**The density of states near the Fermi level and work function of films with (001) faces, as calculated**

The table lists density of states near the Fermi level and work function for 13 films with (001) faces. I calculated every value with revPBE, running VASP. The crystal structures were relaxed with PBEsol before these calculations.

| crystal | crystal structure | film | DOS within 0.2 eV of the Fermi level (states/eV per atom) | work function (eV) |
|---|---|---|---|---|
| Cu(001) | fcc | 10.7 Å | 0.290 | 4.39 |
| NiB(001) | – | 9 Å, B at the surface | 0.294 | 5.09 |
| Ni3B2P(001) | – | 9 Å, P at the surface | 0.314 | 4.63 |
| Mg2Hg3Pb(001) | – | 14 Å, Pb at the surface | 0.339 | 3.49 |
| MgHg2(001) | – | 14 Å, Hg at the surface | 0.384 | 3.90 |
| CoPtSiGe(001) | P2_1 | 11.0 Å | 0.427 | 4.98 |
| AlNi3B2(001) | – | 9 Å, Al at the surface | 0.431 | 3.97 |
| ZrN(001) | rock salt | 9.1 Å | 0.451 | 1.86 |
| NiGe(001) | Pnma | 8.6 Å | 0.484 | 4.35 |
| Ni3B2C(001) | – | 9 Å, C at the surface | 0.507 | 5.07 |
| TiSi2(001) | Cmcm | 5.3 Å | 0.510 | 4.32 |
| NiSi(001) | Pnma | 5.5 Å | 0.574 | 4.16 |
| IrO2(001) | Pa-3 | 4.9 Å | 0.807 | 5.27 |

In terms of density of states near the Fermi level, the range runs from 0.290 states/eV per atom for Cu(001) up to 0.807 states/eV per atom for IrO2(001). For these crystals, the work function does not follow the density of states near the Fermi level in any obvious way.